Debye temperature, mean nearest-neighbour distance and formation energy in a set of crystals that contain zinc

This table covers 9 crystals that contain zinc. For each crystal it gives the Debye temperature, mean nearest-neighbour distance and formation energy. The values come from calculations with SevenNet-l3i5, run in SevenNet 0.13.0.

| crystal | structure | elastic Debye temperature (K) | mean nearest-neighbour distance (Å) | formation energy (eV/atom) |
|---|---|---|---|---|
| HfZnO3 | R3c | 433.7 | 2.0045 | -2.640 |
| ZnCd2F6 | P-3m1 | 260.1 | 2.2504 | -2.214 |
| Zn2SiSnO6 | R3 | 600.4 | 1.8922 | -1.782 |
| Zn3CdO4 | Pm-3m | 418.8 | 2.2392 | -1.140 |
| LaZnPt4 | Cmmm | 204.1 | 2.7321 | -0.816 |
| Zn3HgTe3S | Pmm2 | 189.4 | 2.5557 | -0.422 |
| ZnCdHg4Te3Se3 | Cm | 138.2 | 2.7066 | -0.294 |
| ZnAlFe2Co4 | P4/nmm | 374.2 | 2.4524 | -0.260 |
| Mg5ZnAl2 | Amm2 | 231.7 | 2.9673 | -0.004 |

In most cases, the crystal with the higher Debye temperature has the smaller mean nearest-neighbour distance. Compare Mg5ZnAl2 with Zn3HgTe3S. The Debye temperature is higher for Mg5ZnAl2 (231.7 K against 189.4 K). The mean nearest-neighbour distance is larger for Mg5ZnAl2 (2.9673 Å against 2.5557 Å). This runs against the tendency. The Debye temperature ranges from 138.2 K for ZnCdHg4Te3Se3 to 600.4 K for Zn2SiSnO6.